## Crystals of two elements compared by density, formation energy, mean nearest-neighbour distance and minimum optical phonon frequency

For 11 crystals of two elements, we calculated the density, formation energy, mean nearest-neighbour distance and minimum optical phonon frequency with MACE-MPA-0, using MACE 0.3.16. The results are collected in the table that follows.

| crystal | density (g/cm³) | formation energy (eV/atom) | mean nearest-neighbour distance (Å) | min. optical phonon at Γ (cm⁻¹) |
|---|---|---|---|---|
| Al3In (Cu3Au type) | 4.314 | 0.15 | 2.99 | 100 |
| Ta3Nb5 (Pmmm) | 11.418 | 0.00 | 2.83 | 63 |
| CuBi (NiAs type) | 10.432 | 0.09 | 2.72 | 44 |
| CuRu (R-3m) | 10.385 | 0.30 | 2.64 | 120 |
| CrW2 (P-3m1) | 15.412 | 0.43 | 2.60 | 61 |
| MnW3 (Pm-3n) | 16.974 | 0.10 | 2.53 | 32 |
| Ir2Si (P6_3/mmc) | 16.548 | -0.30 | 2.52 | -181 |
| GaP (wurtzite) | 3.983 | -0.42 | 2.39 | 84 |
| HfO2 (rutile) | 9.147 | -3.71 | 2.10 | 96 |
| Fe3C2 (Pnma) | 7.925 | 0.15 | 1.91 | 50 |
| MoB4 (Immm) | 5.349 | -0.18 | 1.90 | 282 |

Of all the crystals in the table, MoB4 has the highest minimum optical phonon frequency, at 282 cm⁻¹, and Ir2Si has the lowest, at -181 cm⁻¹. There is a general tendency in the table for a higher density to go along with a lower minimum optical phonon frequency. The tendency does not hold everywhere. Compared with GaP, CuRu has a higher density (10.385 g/cm³ against 3.983 g/cm³) but a higher minimum optical phonon frequency (120 cm⁻¹ against 84 cm⁻¹).

In the table of phonon frequencies, a negative number marks an imaginary frequency. Such a value means that the structure is not stable in the form shown.